The table covers 8 films with (11-20) faces. Its columns give the surface energy and band gap, computed with PBEsol in VASP.

```
crystal	crystal structure	film	surface energy (J/m²)	band gap (eV)
SnPbSeS(11-20)	P3m1	4.1 Å	0.234	1.359
CdPb3S4(11-20)	R-3m	10.2 Å	0.446	0.566
Ga4InSb5(11-20)	R3m	8.8 Å	0.501	0.529
AlNiCu(11-20)	P3m1	6.6 Å	1.698	0.000
Ti3AlN4(11-20)	P3m1	6.4 Å	1.771	0.000
Ta2CS(11-20)	R-3m	11.3 Å	2.315	0.000
CuIr(11-20)	WC type	8.0 Å	2.499	0.000
WP(11-20)	WC type	11.3 Å	2.618	0.000
```

Of all the crystals here, WP(11-20) has the highest surface energy: 2.618 J/m². At the other end sits SnPbSeS(11-20), with 0.234 J/m². On the whole, a crystal with a larger band gap has a lower surface energy. This is a tendency, not a law.